The entries in the table are the band gap, electron affinity and ionisation energy of 9 films that contain antimony, computed with revPBE in GPAW. These calculations start from structures relaxed with PBEsol, not with the method used for the properties themselves.

```
crystal,crystal structure,film,band gap (eV),electron affinity (eV),ionisation energy (eV)
Al3SbAsP(010),Cm,4.1 Å,1.874,3.5,5.3
Ga2InSbP2(11-20),P3m1,4.1 Å,1.717,3.4,5.1
Al6SbAs5(10-10),P31m,18.3 Å,1.333,3.7,5.1
Al2SbP(11-20),P3m1,8.2 Å,1.289,3.7,5.0
In3SbP2(11-20),P3m1,4.3 Å,1.698,3.3,5.0
AlGaSbP(11-20),R3m,8.2 Å,0.918,4.0,4.9
Ga2SbAs(11-20),R3m,10.4 Å,0.579,3.9,4.5
In3Sb2As(11-20),P3m1,9.0 Å,0.883,3.6,4.4
Na3Sb(10-11),P6_3/mmc,8.3 Å,0.400,2.2,2.7
```

The largest band gap in the table belongs to Al3SbAsP(010) (1.874 eV), the smallest to Na3Sb(10-11) (0.400 eV). As a rule, though not always, a crystal with a higher ionisation energy also has a larger band gap. An exception is found in Al6SbAs5(10-10) and In3SbP2(11-20), where the crystal with the higher ionisation energy, Al6SbAs5(10-10) (5.1 eV against 5.0 eV), has the smaller band gap, 1.333 eV against 1.698 eV. Taking the 5 crystals that contain phosphorus as one group and the rest as another, the mean band gap comes to 1.499 eV and 0.799 eV.